Ionisation energy and minimum direct gap for films with (010) faces

The table lists 14 films with (010) faces with their ionisation energy and minimum direct gap, calculated with HSE06@PBE in GPAW. Geometries: relaxed earlier with PBEsol.

| crystal | crystal structure | film | ionisation energy (eV) | minimum direct gap (eV) |
|---|---|---|---|---|
| SrSO3(010) | P2_1/m | 13.1 Å | 6.833 | 5.43 |
| SnSiO4(010) | Pc | 16.0 Å | 9.652 | 4.63 |
| Mg3Se2S(010) | Cmc2_1 | 7.2 Å | 6.980 | 3.84 |
| GeSnO4(010) | P2_1/c | 9.8 Å | 8.999 | 2.79 |
| ZnCd3HgTe5(010) | Cm | 4.5 Å | 5.691 | 2.57 |
| AlBN2(010) | Cm | 4.0 Å | 5.681 | 2.47 |
| ZnCdSnO4(010) | – | 10 Å, Zn at the surface | 8.030 | 2.46 |
| Sn2S3(010) | Pnma | 5.7 Å | 6.405 | 2.43 |
| Al2GaInP4(010) | Cm | 7.9 Å | 5.993 | 2.39 |
| InAlN2(010) | – | 12 Å, In at the surface | 6.019 | 2.23 |
| Al2In3As2P3(010) | Cm | 8.2 Å | 5.678 | 2.13 |
| NbNO(010) | P2_1/c | 7.5 Å | 3.841 | 1.94 |
| Ga3SbAs2(010) | Cc | 7.1 Å | 5.082 | 1.55 |
| AlGa3SbAs3(010) | Cm | 6.1 Å | 5.285 | 0.97 |

Where the minimum direct gap is larger, the ionisation energy is mostly higher too. Against the tendency, the ionisation energy of SrSO3(010) is lower than that of GeSnO4(010) (6.833 eV against 8.999 eV), although SrSO3(010) has the larger minimum direct gap (5.43 eV against 2.79 eV). ZnCd3HgTe5(010) and Sn2S3(010) likewise depart from the tendency. The minimum direct gap of ZnCd3HgTe5(010) is larger (2.57 eV against 2.43 eV), but its ionisation energy, at 5.691 eV, is lower than the 6.405 eV of Sn2S3(010). The minimum direct gap ranges from 0.97 eV for AlGa3SbAs3(010) to 5.43 eV for SrSO3(010).